Calculations with PBEsol in VASP gave the density and volume per atom of the 11 crystals of space group R-3m that contain beryllium shown below. Mean atomic masses are taken from the formulas, not from the calculations.

```
crystal     density (g/cm³)  mean atomic mass (u)  volume per atom (Å³)
K4BeAs2               2.228                 45.04                 33.57
BaBeTe2               5.693                100.39                 29.28
K4BeP2                1.720                 32.48                 31.35
MgBeSe2               4.601                 47.81                 17.26
ZnBe                  5.661                 37.20                 10.91
K4BeSb2               2.456                 58.42                 39.49
BeSnSe2               5.948                 71.42                 19.94
BePbS2                6.445                 70.08                 18.06
Be2AlGaIr4           14.971                110.45                 12.25
BeB12C2               2.439                 10.85                  7.39
BeAu                 12.965                102.99                 13.19
```

- At the two ends of the range in density stand Be2AlGaIr4, with 14.971 g/cm³, and K4BeP2, with 1.720 g/cm³.
- Crystals with a higher density tend to have a higher mean atomic mass as well.
- ZnBe and K4BeSb2 depart from this. ZnBe has the higher density (5.661 g/cm³ against 2.456 g/cm³), yet its mean atomic mass is lower (37.20 u against 58.42 u).
- The lower density of K4BeSb2 follows from the room its atoms occupy, 39.49 Å³ per atom against 10.91 Å³ for ZnBe. This outweighs their greater mass, since density is mean atomic mass divided by volume per atom.
- Dividing the table by whether the crystals contain potassium gives 3 crystals with a mean density of 2.135 g/cm³ and a remainder with a mean of 7.340 g/cm³.
- Replacing one element by the next member of its group raises the density at each step: K4BeP2 1.720 g/cm³, K4BeAs2 2.228 g/cm³, K4BeSb2 2.456 g/cm³.